**Magnesium-doped crystals that contain nickel, calculated change in volume per atom, substitution energy and distance to the site's neighbours**

This table holds calculated values of the change in volume per atom, substitution energy and distance to the site's neighbours for 6 magnesium-doped crystals that contain nickel. All calculations used MACE-MPA-0 and were run in MACE.

| crystal | crystal structure | defect | change in volume (%) | substitution energy (eV) | mean distance to neighbours (Å) |
|---|---|---|---|---|---|
| InNi3Sn2 | P6/mmm | Mg-doped, cell of 36 atoms | -0.22 | -0.1 | 2.674 |
| Ni | fcc | Mg-doped, cell of 27 atoms | 1.29 | 0.0 | 2.530 |
| ScNi2 | cubic Laves | Mg-doped, cell of 24 atoms | -0.40 | 0.6 | 2.880 |
| Ni3Pb2S2 | R-3m | Mg-doped, cell of 28 atoms | 2.75 | 0.3 | 2.389 |
| ThInNi | P-62m | Mg-doped, cell of 27 atoms | -0.23 | 0.6 | 3.107 |
| AlNi | CsCl type | Mg-doped, cell of 32 atoms | 2.36 | 2.2 | 2.636 |

At the top of the range in distance to the site's neighbours sits Mg-doped ThInNi with 3.107 Å, and at the bottom Mg-doped Ni3Pb2S2 with 2.389 Å. In most cases, the crystal with the larger distance to the site's neighbours has the smaller change in volume per atom. An example that does not fit is Mg-doped ThInNi, whose distance to the site's neighbours (3.107 Å) is larger than that of Mg-doped ScNi2 (2.880 Å), although its change in volume per atom (-0.23 %) is larger than that of Mg-doped ScNi2 (-0.40 %).